In the table, calculated values of the minimum direct gaps are given for 11 crystals of four elements. The calculations were performed with GPAW at the PBE0@PBE level. All structures had been relaxed previously, using PBEsol. The mean atomic mass is not a result of the calculations but follows directly from the chemical formula.

```
crystal      structure  minimum direct gap (eV)  mean atomic mass (u)
CsCSN             Pnma                      6.2                 47.75
SiGe2SnO8         Immm                      4.6                 35.00
Cs2Pb2Br5Cl       Fmm2                      3.0                111.52
Zn2SiSnO6           R3                      5.1                 37.35
LaIn2SbO6        P-3m1                      4.2                 58.63
Zr2SiGeO8          I-4                      7.1                 34.26
SrBiIO2           Cmcm                      5.0                 91.10
SiGeN2O             Cc                      6.2                 28.95
NaTlSb2Se4        C2/m                      1.6                 98.35
Ba2AlSbO6        Fm-3m                      4.0                 51.94
Y8Te3SO8        P4/mmm                      3.3                 62.70
```

Where the minimum direct gap is larger, the mean atomic mass is mostly lower. Not every pair fits. For SrBiIO2 the minimum direct gap is 5.0 eV and the mean atomic mass is 91.10 u. For Ba2AlSbO6 they are 4.0 eV and 51.94 u. The mean atomic mass of SrBiIO2 is higher, although its minimum direct gap is larger.

Among the crystals listed, the minimum direct gap is largest for Zr2SiGeO8, at 7.1 eV, and smallest for NaTlSb2Se4, at 1.6 eV. When the crystals are divided according to whether they contain germanium, mean minimum direct gaps of 6.0 eV (for the 3 that do) and 4.0 eV (for the others) are found.

No conclusion on whether each of these crystals can be made is drawn from calculations of this kind. Some exist only on paper.